Calculated density, minimum direct gap, effective electron mass and effective hole mass of crystals that contain cadmium

Below, 8 crystals that contain cadmium are listed together with their density, minimum direct gap, effective electron mass and effective hole mass. All values were obtained from calculations with PBEsol in CP2K.

```
crystal           density (g/cm³)  minimum direct gap (eV)  electron mass (mₑ)  hole mass (mₑ)
ZnCd4Te5 (R3m)              5.707                     0.49               0.047            0.12
ZnCdSi2Se6 (R3)             5.333                     0.50               0.077            0.85
Zn2Cd2HgS5 (R3m)            5.192                     0.57               0.089            0.26
Cd2Sb2O7 (C2/m)             5.458                     1.04               0.224            1.93
CdPbSe2 (P6_3mc)            6.522                     1.08               0.246            1.11
HfCdN2 (P3m1)               9.852                     1.17               0.216            0.37
CdPbTe2 (P3m1)              5.885                     1.24               0.279            0.38
Cd2PbF6 (I4/mmm)            6.912                     3.24               0.430            3.80
```

- A larger minimum direct gap is in general accompanied by a higher density.
- The tendency is not followed by Zn2Cd2HgS5 and ZnCd4Te5. Although the minimum direct gap of Zn2Cd2HgS5 is larger (0.57 eV against 0.49 eV), its density is lower than that of ZnCd4Te5 (5.192 g/cm³ against 5.707 g/cm³).
- The highest density in the table is found for HfCdN2 (9.852 g/cm³), the lowest for Zn2Cd2HgS5 (5.192 g/cm³).
- The mean density is 5.411 g/cm³ among the 3 crystals that contain zinc and 6.926 g/cm³ among the others.